Comparing crystals of two elements by mean nearest-neighbour distance, longitudinal speed of sound and shear modulus

Here are 17 crystals of two elements with their mean nearest-neighbour distance, longitudinal speed of sound and shear modulus. Every value comes from a PBEsol calculation run in the unnamed code.

| crystal | mean nearest-neighbour distance (Å) | longitudinal speed of sound (km/s) | shear modulus (GPa) |
|---|---|---|---|
| NbO2 (C2/m) | 1.926 | 6.80 | 46.48 |
| TiB2 (P6/mmm) | 1.948 | 11.67 | 269.30 |
| Sc2O3 (Pnma) | 2.086 | 8.07 | 81.26 |
| TiC (rock salt) | 2.147 | 10.21 | 191.19 |
| NiS (NiAs type) | 2.340 | 5.68 | 22.78 |
| Nb3S4 (P6_3/m) | 2.463 | 5.87 | 55.03 |
| Ni5Sn (R32) | 2.507 | 5.53 | 70.72 |
| IrMo7 (Pm-3) | 2.555 | 6.26 | 126.83 |
| Cu7Au (Fm-3m) | 2.580 | 4.74 | 58.02 |
| Al2Au (antifluorite) | 2.600 | 4.71 | 41.49 |
| Al2Au (CdI2 type) | 2.667 | 4.41 | 45.09 |
| NbW (Cmmm) | 2.769 | 5.14 | 88.28 |
| LiAu5 (F-43m) | 2.848 | 3.33 | 33.26 |
| InAg5 (R32) | 2.888 | 3.78 | 29.11 |
| ThP (CsCl type) | 3.038 | 4.27 | 51.99 |
| PaSb2 (P4/nmm) | 3.081 | 3.91 | 45.41 |
| ThMg2 (cubic Laves) | 3.163 | 3.59 | 19.73 |

A larger mean nearest-neighbour distance mostly comes with a lower longitudinal speed of sound. Compare PaSb2 with LiAu5. PaSb2 has a larger mean nearest-neighbour distance, 3.081 Å against 2.848 Å, and still its longitudinal speed of sound, at 3.91 km/s, is higher than that of LiAu5, at 3.33 km/s.